### Results for films with (110) faces that contain tellurium: surface energy, band gap and work function

The values in this table come from PBEsol calculations in GPAW 26.7.0 and cover the surface energy, band gap and work function of 14 films with (110) faces that contain tellurium.

\begin{tabular}{lrrrrr}
\hline
crystal & crystal structure & film & surface energy (J/m²) & band gap (eV) & work function (eV) \\
\hline
InPbTe2(110) & P4/mmm & 12.6 Å & 0.21 & 0.00 & 4.4 \\
NbBiTe4(110) & Imma & 11.4 Å & 0.25 & 0.00 & 5.0 \\
ScCoTe(110) & half-Heusler & 6.3 Å & 1.39 & 0.00 & 3.6 \\
GeBiTe2(110) & P2/m & 9.2 Å & 0.24 & 0.00 & 4.2 \\
WSnTe2S2(110) & Imm2 & 16.1 Å & 0.25 & 0.00 & 4.9 \\
TiWTe8(110) & P422 & 9.1 Å & 0.24 & 0.00 & 4.0 \\
TaTe4(110) & P4/mcc & 13.8 Å & 0.29 & 0.00 & 4.0 \\
PtReTe2S2(110) & Imm2 & 5.1 Å & 0.42 & 0.00 & 4.9 \\
TeSe(110) & P4/mmm & 11.5 Å & 0.24 & 0.00 & 4.9 \\
CuTe(110) & rock salt & 3.8 Å & 0.65 & 0.00 & 5.0 \\
ZrWTe8(110) & P422 & 18.3 Å & 0.27 & 0.00 & 4.0 \\
ReTeS(110) & F-43m & 8.8 Å & 1.26 & 0.00 & 4.8 \\
NbTe4(110) & P4/mcc & 13.8 Å & 0.28 & 0.00 & 4.0 \\
ReTe2(110) & Pa-3 & 9.2 Å & 0.90 & 0.00 & 4.6 \\
\hline
\end{tabular}

- The surface energy ranges from 0.21 J/m² for InPbTe2(110) to 1.39 J/m² for ScCoTe(110).
- The surface energy does not follow the work function in any clear way here.
- Averaged over the 3 crystals that contain rhenium, the surface energy is 0.86 J/m², compared with 0.39 J/m² for the rest.